Results for films that contain nitrogen: electron affinity, minimum direct gap, mean nearest-neighbour distance and surface energy

Calculated with PBEsol in GPAW 26.7.0, the electron affinity, minimum direct gap, mean nearest-neighbour distance and surface energy of 8 films that contain nitrogen are collected in the table below.

```
crystal         crystal structure    film  electron affinity (eV)  minimum direct gap (eV)  mean nearest-neighbour distance (Å)  surface energy (J/m²)
InAlN2(010)                Pna2_1  13.3 Å                   4.308                     1.33                               1.9306                   1.89
ZnGeN2(11-20)                 R3m   9.6 Å                   5.099                     0.31                               1.8576                   1.32
ScInN2(11-20)                P3m1   5.3 Å                   3.556                     1.17                               2.0466                   1.60
Al3AsN2(11-20)               P3m1   4.9 Å                   4.259                     0.57                               1.9523                   0.95
AlN(110)              zinc blende  20.1 Å                   3.064                     2.72                               1.8782                   2.43
In3AsN2(100)                 Imm2   7.5 Å                   4.430                     0.78                               2.1898                   0.81
MgGeN2(11-20)                P3m1   4.8 Å                   4.414                     0.87                               1.8599                   1.41
Ge2N2O(110)                Cmc2_1  19.7 Å                   4.569                     2.19                               1.7981                   1.41
```

The highest surface energy in the table belongs to AlN(110), at 2.43 J/m², and the lowest to In3AsN2(100), at 0.81 J/m². The minimum direct gap and the surface energy mostly rise together across the table. Compare In3AsN2(100) with ZnGeN2(11-20): the minimum direct gap is 0.78 eV against 0.31 eV, while the surface energy is 0.81 J/m² against 1.32 J/m², so In3AsN2(100) has the lower surface energy despite the larger minimum direct gap. A mean surface energy of 1.76 J/m² holds for the 3 crystals that contain aluminium. The remaining ones average 1.31 J/m².